# Results for crystals that contain hafnium: refractive index, shear modulus and transverse speed of sound

Calculations with PBEsol, carried out in VASP, gave the refractive index, shear modulus and transverse speed of sound of 8 crystals that contain hafnium shown in the table.

| crystal | structure | long-wavelength refractive index | shear modulus (GPa) | transverse speed of sound (km/s) |
|---|---|---|---|---|
| HfGeO4 | Cmmm | 2.2 | 115.79 | 3.808 |
| Hf2GeSnO8 | Cmmm | 2.1 | 106.11 | 3.625 |
| BaSrHf2O6 | I-42m | 2.1 | 101.14 | 3.542 |
| HfSiSn2O8 | Immm | 2.1 | 94.17 | 3.644 |
| RbScHf2O6 | P4/mmm | 2.1 | 81.13 | 3.507 |
| ZrHfSn2O8 | P-4m2 | 2.0 | 42.42 | 2.598 |
| Y2Hf2O7 | C2/m | 1.9 | 30.39 | 2.225 |
| HfGeO4 | Amm2 | 1.6 | 12.96 | 1.869 |

The highest refractive index in the set belonged to HfGeO4 (Cmmm), at 2.2, while HfGeO4 (Amm2) had the lowest refractive index, at 1.6. A tendency was seen for the refractive index to be higher in crystals with a higher transverse speed of sound.